**Hydrogen interstitials in crystals that contain germanium: maximum shift of a host atom and defect formation energy**

This table shows the maximum shift of a host atom and defect formation energy of 13 hydrogen interstitials in crystals that contain germanium. None of the values is measured: all were calculated in UPET 0.3.1 with PET-OMat-S.

| crystal | crystal structure | defect | max. shift of a host atom (Å) | defect formation energy (eV) |
|---|---|---|---|---|
| Ge3Sn3N8 | P-6 | H interstitial, cell of 29 atoms | 0.0 | 2.28 |
| Si11Ge | P3m1 | H interstitial, cell of 49 atoms | 0.4 | 1.41 |
| Si3Ge | P3m1 | H interstitial, cell of 49 atoms | 0.4 | 1.26 |
| Si5Ge3 | Amm2 | H interstitial, cell of 33 atoms | 0.5 | 1.23 |
| SiGe | Cc | H interstitial, cell of 37 atoms | 0.5 | 1.21 |
| LaYGeO5 | Pc | H interstitial, cell of 33 atoms | 0.7 | 1.04 |
| Ge | P6_3/mmc | H interstitial, cell of 37 atoms | 0.4 | 0.99 |
| Ge5Sn | P3m1 | H interstitial, cell of 25 atoms | 0.6 | 0.87 |
| Ge3Sn | P3m1 | H interstitial, cell of 37 atoms | 0.5 | 0.73 |
| HfSi4GeN8 | I-4 | H interstitial, cell of 29 atoms | 0.2 | 0.62 |
| Si2GeC | P-4m2 | H interstitial, cell of 33 atoms | 1.3 | 0.58 |
| BeGeAs2 | P3m1 | H interstitial, cell of 37 atoms | 0.5 | 0.57 |
| Ge3N4 | I-43d | H interstitial, cell of 29 atoms | 0.1 | 0.20 |

For these crystals the defect formation energy does not follow the maximum shift of a host atom in any clear way. The defect formation energy of the H interstitial in Ge3Sn3N8, 2.28 eV, is the highest in the table, while that of the H interstitial in Ge3N4, 0.20 eV, is the lowest. All defects here carry no charge. Their energies are given for atoms exchanged with the pure elements.